# Crystals of space group P3m1 and their basal-plane product of resistivity and mean free path and Drude plasma energy

We ran PBEsol calculations in the unnamed code on 7 crystals of space group P3m1, and what you see in the table are the resulting basal-plane product of resistivity and mean free path and Drude plasma energy. Unlike the other values, the mean atomic mass doesn't come from a calculation. The formula fixes it.

```
crystal,basal-plane product of resistivity and mean free path (×10⁻¹⁶ Ω m²),Drude plasma energy (eV),mean atomic mass (u)
HfTa2CN2,6.489,8.115,97
In3CuAg,11.112,7.250,103
VWMoC,5.999,4.583,86
NbVB,7.712,4.478,52
TiNbC,8.120,4.196,51
NbSiC2,12.167,4.109,36
AlWCO,12.322,3.540,60
```

Among these crystals, AlWCO has the largest basal-plane product of resistivity and mean free path, 12.322 ×10⁻¹⁶ Ω m², while VWMoC has the smallest, 5.999 ×10⁻¹⁶ Ω m². Now compare basal-plane product of resistivity and mean free path with Drude plasma energy: crystals with a larger basal-plane product of resistivity and mean free path mostly have a lower Drude plasma energy. Not every crystal fits, though. In3CuAg has a basal-plane product of resistivity and mean free path of 11.112 ×10⁻¹⁶ Ω m² against 7.712 ×10⁻¹⁶ Ω m² for NbVB, but its Drude plasma energy, at 7.250 eV, is higher than the 4.478 eV of NbVB.